# Gap between filled and empty levels and maximum atomic spin moment in a set of bismuth-doped crystals

The gap between filled and empty levels and maximum atomic spin moment shown here for 6 bismuth-doped crystals were obtained by calculation, with DD-r2SCANH as the method and the unnamed code as the program. The crystal structures were relaxed beforehand with r2SCAN.

| crystal | crystal structure | defect | gap between filled and empty levels (eV) | max. spin moment of an atom (μB) |
|---|---|---|---|---|
| Cu2ZnSnS4 | I-4 | Bi-doped, cell of 40 atoms | 0.02 | 0.115 |
| CdCuAgSiTe4 | I-4 | Bi-doped, cell of 40 atoms | 0.50 | 0.101 |
| SiS2 | I-42d | Bi-doped, cell of 48 atoms | 1.41 | 0.154 |
| Al2CuAsSe2 | I-4m2 | Bi-doped, cell of 30 atoms | 1.01 | 0.218 |
| GeS2 | Fdd2 | Bi-doped, cell of 36 atoms | 1.74 | 0.261 |
| GeSe2 | I-42d | Bi-doped, cell of 48 atoms | 1.03 | 0.154 |

The largest gap between filled and empty levels in the table belongs to Bi-doped GeS2, at 1.74 eV, and the smallest to Bi-doped Cu2ZnSnS4, at 0.02 eV. If we compare the maximum atomic spin moment with the gap between filled and empty levels, we find that the two rise together for the most part. The tendency does not always hold. For Bi-doped Al2CuAsSe2 the maximum atomic spin moment is 0.218 μB, for Bi-doped SiS2 it is 0.154 μB. The gap between filled and empty levels of Bi-doped Al2CuAsSe2 is 1.01 eV, which is smaller than the 1.41 eV of Bi-doped SiS2. Among the crystals, 3 contain copper. Their mean gap between filled and empty levels is 0.51 eV, whereas that of the others is 1.39 eV.